11 crystals with the Heusler structure with their lattice parameter a, Fermi velocity and formation energy, calculated with SCAN in VASP 6.6.1.

| crystal | a (Å) | mean Fermi velocity (×10⁵ m/s) | formation energy (eV/atom) |
|---|---|---|---|
| Mg2CdAu | 6.61 | 13.5 | -0.4913 |
| Mg2CdAg | 6.69 | 13.4 | -0.2293 |
| Mg2CdCu | 6.53 | 12.8 | -0.1274 |
| LiAg2Sn | 6.59 | 12.3 | -0.2402 |
| Al2NiAg | 6.01 | 11.3 | -0.3766 |
| LiAl2Pd | 6.03 | 11.2 | -0.7826 |
| LiAl2Ir | 5.97 | 8.3 | -0.9127 |
| Ni2AgSn | 6.09 | 6.6 | 0.0023 |
| LiCo2Ge | 5.51 | 5.6 | -0.1946 |
| Ni2RuGe | 5.76 | 1.9 | 0.1006 |
| Ni2RuSn | 5.96 | 1.7 | 0.1449 |

The largest lattice parameter a belongs to Mg2CdAg at 6.69 Å, the smallest lattice parameter a to LiCo2Ge at 5.51 Å. Crystals with a larger lattice parameter a mostly have a higher Fermi velocity. An exception is Ni2AgSn: its lattice parameter a is larger than that of Al2NiAg (6.09 Å against 6.01 Å), yet its Fermi velocity is lower (6.6 ×10⁵ m/s against 11.3 ×10⁵ m/s). Crystals that contain cadmium (3 of them) average 6.61 Å in lattice parameter a, against 5.99 Å for the others. With one element replaced down its group (Mg2CdCu 6.53 Å, Mg2CdAg 6.69 Å, Mg2CdAu 6.61 Å), lattice parameter a does not change in one direction. Despite close lattice parameter a values of 5.97 Å and 5.96 Å, LiAl2Ir and Ni2RuSn differ clearly in Fermi velocity: 8.3 ×10⁵ m/s and 1.7 ×10⁵ m/s.